The table lists the longitudinal speed of sound and Young's modulus of 12 crystals of space group Cmmm, as calculated with MACE-MPA-0 in MACE.

```
crystal     longitudinal speed of sound (km/s)  Young's modulus (GPa)
TiNb                                       4.5                  42.94
MnFeNiPt                                   4.7                 186.96
Fe2CoNi                                    5.2                 150.46
TaW7                                       5.3                 362.69
HfTiCo4Ge4                                 5.4                 164.57
BiAsO4                                     5.8                 166.41
TaRuO4                                     5.9                 168.55
MnNi5                                      6.0                 234.56
YWO4                                       6.2                 181.93
Mg5HgO6                                    6.6                 192.38
Mg5ZnS6                                    6.7                 115.39
NbRuO4                                     6.8                 160.89
```

The Young's modulus does not follow the longitudinal speed of sound in any clear way here. The highest Young's modulus in the table is found for TaW7 (362.69 GPa), the lowest for TiNb (42.94 GPa).